### Table of maximum zone-centre phonon frequency without LO shift, effective electron mass and minimum optical phonon frequency for crystals that contain calcium

The following data cover 6 crystals that contain calcium. For each, the table gives the maximum zone-centre phonon frequency without LO shift, effective electron mass and minimum optical phonon frequency, calculated with rev-vdW-DF2 in CP2K.

| crystal | max. phonon at Γ, no LO shift (cm⁻¹) | electron mass (mₑ) | min. optical phonon at Γ (cm⁻¹) |
|---|---|---|---|
| Rb2Ca2BrCl5 (Cmmm) | 284.2 | 0.405 | -47.7 |
| CaF2 (fluorite) | 315.1 | 0.554 | 236.2 |
| Ca3Te2Se (P-6m2) | 258.0 | 0.454 | 59.1 |
| K2Ca2BrCl5 (Cmmm) | 286.8 | 0.440 | -57.7 |
| Cs2Ca2BrCl5 (Cmmm) | 266.9 | 0.374 | 13.9 |
| SrCaAsI (Pmm2) | 237.1 | 0.250 | 32.1 |

Among these crystals the effective electron mass is largest for CaF2 and smallest for SrCaAsI, with values of 0.554 mₑ and 0.250 mₑ. The effective electron mass and the maximum zone-centre phonon frequency without LO shift tend to go together here. Where the effective electron mass is larger, the maximum zone-centre phonon frequency without LO shift is mostly higher as well. One exception is Ca3Te2Se. Its effective electron mass is larger than that of Rb2Ca2BrCl5 (0.454 mₑ against 0.405 mₑ), yet its maximum zone-centre phonon frequency without LO shift is lower (258.0 cm⁻¹ against 284.2 cm⁻¹). The frequencies in this table follow the common convention that imaginary values are printed with a minus sign. Whenever one appears, the structure it belongs to is not stable in this form.